## Effective hole mass, effective electron mass and minimum direct gap of selected crystals that contain sulfur

We report the effective hole mass, effective electron mass and minimum direct gap of 6 crystals that contain sulfur. All values were obtained from r2SCAN calculations performed with the unnamed code. Structural relaxation preceded the present calculations and was carried out with PBE+D3(BJ).

```json
[
  {"crystal": "In2SeS", "structure": "P-6m2", "hole mass (mₑ)": 0.3, "electron mass (mₑ)": 0.139, "minimum direct gap (eV)": 0.9},
  {"crystal": "WSeS", "structure": "P-6m2", "hole mass (mₑ)": 0.8, "electron mass (mₑ)": 0.557, "minimum direct gap (eV)": 1.6},
  {"crystal": "In2SeS", "structure": "P-3m1", "hole mass (mₑ)": 0.3, "electron mass (mₑ)": 0.135, "minimum direct gap (eV)": 1.0},
  {"crystal": "WS2", "structure": "P6_3/mmc", "hole mass (mₑ)": 0.6, "electron mass (mₑ)": 0.496, "minimum direct gap (eV)": 2.0},
  {"crystal": "Al2SeS", "structure": "P-6m2", "hole mass (mₑ)": 0.5, "electron mass (mₑ)": 0.505, "minimum direct gap (eV)": 2.7},
  {"crystal": "TiSn2Se3S3", "structure": "P3m1", "hole mass (mₑ)": 0.2, "electron mass (mₑ)": 0.807, "minimum direct gap (eV)": 0.5}
]
```

Among the crystals considered, Al2SeS has the largest minimum direct gap (2.7 eV), while TiSn2Se3S3 has the smallest (0.5 eV). With some exceptions, the crystals with a larger effective hole mass also show a larger minimum direct gap. This tendency is not without exceptions. Although WSeS has the larger effective hole mass (0.8 mₑ against 0.5 mₑ for Al2SeS), its minimum direct gap of 1.6 eV is smaller than that of Al2SeS, 2.7 eV.